**Crystals that contain lithium: band gap on the k-point mesh, formation energy and net spin moment per atom**

Values of band gap on the k-point mesh, formation energy and net spin moment per atom for 9 crystals that contain lithium are given below. They were computed with VASP 6.6.1 using PBE+U. Gaps under 0.1 eV are given as zero. Unlike the other columns, mean atomic mass does not come from the calculations but from the formula.

| crystal | structure | gap on the k-point mesh (eV) | mean atomic mass (u) | formation energy (eV/atom) | net moment per atom (μB) |
|---|---|---|---|---|---|
| LiMn8O16 | P1 | 0.4 | 28 | -1.86 | 1.00 |
| Li5Cr4FeO10 | R-3m | 1.7 | 23 | -2.32 | 0.85 |
| Li6MnO4 | P4_2/nmc | 2.7 | 15 | -2.08 | 0.46 |
| Li3CoNi4O8 | C2/m | 0.0 | 28 | -1.51 | 0.38 |
| Li4Ni3SbO8 | R-3m | 0.0 | 28 | -1.80 | 0.31 |
| Li2CoBiO4 | Cm | 0.0 | 43 | -1.66 | 0.00 |
| Li3Co2RuO6 | C2/m | 0.5 | 28 | -1.75 | 0.00 |
| Li3MnB2O6 | P2_1/c | 1.5 | 16 | -2.54 | 0.00 |
| Li2MnAlF7 | Imma | 4.3 | 21 | -3.31 | 0.00 |

The data show a general tendency for formation energy to fall as band gap on the k-point mesh rises. Li6MnO4 and Li3MnB2O6 do not follow this tendency. The band gap on the k-point mesh of Li6MnO4 is larger (2.7 eV vs. 1.5 eV), yet its formation energy is higher than that of Li3MnB2O6 (-2.08 eV/atom vs. -2.54 eV/atom). Mean band gap on the k-point mesh: 2.2 eV for the 4 crystals that contain manganese, 0.4 eV for the rest.